**Band gaps of crystals that contain lead**

The table lists band gaps for 9 crystals that contain lead, calculated with revPBE in GPAW. Before the property calculations, each structure was relaxed with PBE. The mean atomic mass is taken from the formula, not computed.

```
crystal     structure  mean atomic mass (u)  band gap (eV)
HfSi3Pb2N8         Pm                 56.37          0.500
PbTiO3         I4/mcm                 60.61          1.612
ZrTiPb2O6        Amm2                 64.95          2.354
Sr2HfPbO6      P4/mmm                 65.69          1.701
HfTiPb2O6        Amm2                 73.68          2.337
Mn6GePb        P4/mmm                 76.18          0.000
Mg2CdPb          Pmm2                 92.05          0.000
GeSnPb2          P3m1                151.44          0.000
AuPdPb8          C222                196.10          0.000
```

If the table is split, the 4 crystals that contain oxygen come to a mean band gap of 2.001 eV, the rest to 0.100 eV. In this table, a larger band gap usually comes with a lower mean atomic mass. Not every pair fits. Although the band gap of HfTiPb2O6 is larger than that of HfSi3Pb2N8 (2.337 eV, 0.500 eV), its mean atomic mass, 73.68 u, is higher than the 56.37 u of HfSi3Pb2N8. Whether each of these crystals can actually be made is not settled by such calculations, and some are purely hypothetical.